### Calculated mean nearest-neighbour distance, longitudinal speed of sound, transverse speed of sound and formation energy for crystals of space group Pm that contain sulfur

For 9 crystals of space group Pm that contain sulfur, the mean nearest-neighbour distance, longitudinal speed of sound, transverse speed of sound and formation energy were calculated with MACE-MPA-0, using MACE, and the results are collected in the following table.

```
crystal        mean nearest-neighbour distance (Å)  longitudinal speed of sound (km/s)  transverse speed of sound (km/s)  formation energy (eV/atom)
Re3MoSb2S4                                   2.442                               3.813                              2.20                     -0.2650
ReMoSbS2                                     2.456                               4.213                              2.44                     -0.3696
ReMo3Sb2S4                                   2.464                               4.466                              2.62                     -0.4508
ZnCd2HgS4                                    2.468                               3.782                              1.79                     -0.5440
Mg3Zn3TeSe3S2                                2.477                               4.406                              2.24                     -0.9401
Al4Te2SeS                                    2.485                               3.893                              2.10                     -0.5031
Ga4Te2SeS                                    2.486                               3.350                              1.72                     -0.4110
Mg4TeS3                                      2.517                               5.175                              2.52                     -1.2722
In4Te2SeS                                    2.725                               2.271                              1.30                     -0.3691
```

The longitudinal speed of sound ranges from 2.271 km/s for In4Te2SeS to 5.175 km/s for Mg4TeS3. A tendency can be seen in the table: a higher longitudinal speed of sound mostly comes with a higher transverse speed of sound. An exception is Mg3Zn3TeSe3S2. Its longitudinal speed of sound of 4.406 km/s exceeds the 4.213 km/s of ReMoSbS2, but its transverse speed of sound, 2.24 km/s, is lower than that of ReMoSbS2, 2.44 km/s.